## Computed surface energy, ionisation energy, minimum direct gap and mean nearest-neighbour distance of films that contain aluminium

The data cover 13 films that contain aluminium. Their surface energy, ionisation energy, minimum direct gap and mean nearest-neighbour distance were computed in CP2K at the LDA level.

```
crystal           crystal structure    film  surface energy (J/m²)  ionisation energy (eV)  minimum direct gap (eV)  mean nearest-neighbour distance (Å)
Al2In2BAs5(010)                  Cm   6.0 Å                   0.79                     5.1                      0.5                                 2.32
Sc2AlN3(100)                   C2/m  13.8 Å                   3.32                     4.3                      0.5                                 2.06
Al2O3(100)                     C2/m  17.4 Å                   0.93                     7.0                      4.8                                 1.77
VAlO4(100)                    I-4m2   3.7 Å                   0.59                     8.0                      3.0                                 1.74
AlGaO3(100)                    C2/m  11.8 Å                   0.72                     7.4                      3.4                                 1.79
ScZnAlO4(11-20)                 R3m   4.9 Å                   1.00                     6.1                      2.5                                 1.83
AlAgSe2(110)                  I-42d   4.2 Å                   0.44                     6.2                      2.9                                 2.38
AlBBiAs(11-20)                  R3m   3.9 Å                   0.72                     5.2                      1.3                                 2.16
AlGaCu2O4(10-10)              P-3m1  10.1 Å                   1.07                     5.3                      1.4                                 1.85
AlGaB2N4(11-20)                P3m1   7.2 Å                   1.15                     5.3                      2.2                                 1.59
LaAlO3(100)                  I4/mcm   5.4 Å                   1.55                     6.1                      3.8                                 1.93
AlP(10-10)                 wurtzite  10.0 Å                   0.98                     5.8                      1.9                                 2.30
AlGaSbP(11-20)                  R3m   4.1 Å                   0.57                     5.6                      1.8                                 2.36
```

The minimum direct gap and the ionisation energy tend to rise together. Where the minimum direct gap is larger, the ionisation energy is mostly higher too. Al2O3(100) and VAlO4(100) go against this tendency. Al2O3(100) has the larger minimum direct gap of the two (4.8 eV against 3.0 eV). Yet its ionisation energy is lower (7.0 eV against 8.0 eV). A mean minimum direct gap of 3.1 eV holds for the 6 crystals that contain oxygen. The remaining crystals give a mean of 1.6 eV.